The table below lists 10 films that contain oxygen with their ionisation energy, band gap and electron affinity, all calculated with LDA in CP2K. All geometries come from an earlier relaxation with HSE06.

```json
[
  {"crystal": "MgVO3(010)", "crystal structure": "Cmcm", "film": "10.1 Å", "ionisation energy (eV)": 4.5, "band gap (eV)": 0.59, "electron affinity (eV)": 3.9},
  {"crystal": "ZnAlNO(100)", "crystal structure": "Pca2_1", "film": "13.7 Å", "ionisation energy (eV)": 5.8, "band gap (eV)": 1.71, "electron affinity (eV)": 4.1},
  {"crystal": "Zn2GaNO2(100)", "crystal structure": "Cmc2_1", "film": "4.8 Å", "ionisation energy (eV)": 5.8, "band gap (eV)": 1.66, "electron affinity (eV)": 4.1},
  {"crystal": "Bi2SO2(100)", "crystal structure": "Pnnm", "film": "5.7 Å", "ionisation energy (eV)": 5.5, "band gap (eV)": 1.20, "electron affinity (eV)": 4.3},
  {"crystal": "Bi2SeO6(110)", "crystal structure": "Ccce", "film": "8.0 Å", "ionisation energy (eV)": 6.9, "band gap (eV)": 2.51, "electron affinity (eV)": 4.4},
  {"crystal": "Mg2ZnCdO4(11-20)", "crystal structure": "P3m1", "film": "8.3 Å", "ionisation energy (eV)": 5.8, "band gap (eV)": 1.36, "electron affinity (eV)": 4.4},
  {"crystal": "Pb3O4(100)", "crystal structure": "Pbam", "film": "13.6 Å", "ionisation energy (eV)": 6.6, "band gap (eV)": 1.34, "electron affinity (eV)": 5.2},
  {"crystal": "LaBiO4(001)", "crystal structure": "C2/c", "film": "8.3 Å", "ionisation energy (eV)": 6.0, "band gap (eV)": 0.79, "electron affinity (eV)": 5.2},
  {"crystal": "ScVO4(001)", "crystal structure": "I4_1/a", "film": "10.6 Å", "ionisation energy (eV)": 8.1, "band gap (eV)": 2.48, "electron affinity (eV)": 5.6},
  {"crystal": "SnO2(110)", "crystal structure": "Pbcn", "film": "11.0 Å", "ionisation energy (eV)": 7.5, "band gap (eV)": 0.99, "electron affinity (eV)": 6.5}
]
```

There is a tendency for the electron affinity to be larger where the ionisation energy is higher. Compare Bi2SeO6(110) with LaBiO4(001): at 6.9 eV against 6.0 eV, the ionisation energy of Bi2SeO6(110) is higher, while its electron affinity of 4.4 eV is smaller than the 5.2 eV of LaBiO4(001). The electron affinity ranges from 3.9 eV for MgVO3(010) up to 6.5 eV for SnO2(110).